Calculated Fermi velocity, density of states near the Fermi level, density and mean nearest-neighbour distance of crystals of three elements

Here are 7 crystals of three elements with their Fermi velocity, density of states near the Fermi level, density and mean nearest-neighbour distance. Every value comes from an optB88-vdW calculation run in CP2K.

```
crystal  structure  mean Fermi velocity (×10⁵ m/s)  DOS within 0.2 eV of the Fermi level (states/eV per atom)  density (g/cm³)  mean nearest-neighbour distance (Å)
TiTaC2        R-3m                           6.709                                                       0.30             9.85                               2.1966
Al2CoRu    Heusler                           4.846                                                       0.53             7.02                               2.5427
TiMoC2        R-3m                           5.108                                                       0.34             6.80                               2.1653
ZrTiSi2       Pmmm                           4.001                                                       0.54             4.85                               2.7022
CuSbSe2        R3m                           3.754                                                       0.45             5.27                               2.5424
Ti2AlCu       Cmmm                           2.966                                                       1.08             5.06                               2.6880
TaSiC2       P-4m2                           3.948                                                       0.54             7.75                               1.9759
```

There is a clear tendency here for a larger mean nearest-neighbour distance to come with a lower density. The trend does not hold for TiTaC2 and TiMoC2. With 2.1966 Å against 2.1653 Å, TiTaC2 is the one whose mean nearest-neighbour distance is larger, but its density is higher (9.85 g/cm³ against 6.80 g/cm³). Of all the crystals here, ZrTiSi2 has the largest mean nearest-neighbour distance (2.7022 Å) and TaSiC2 the smallest (1.9759 Å).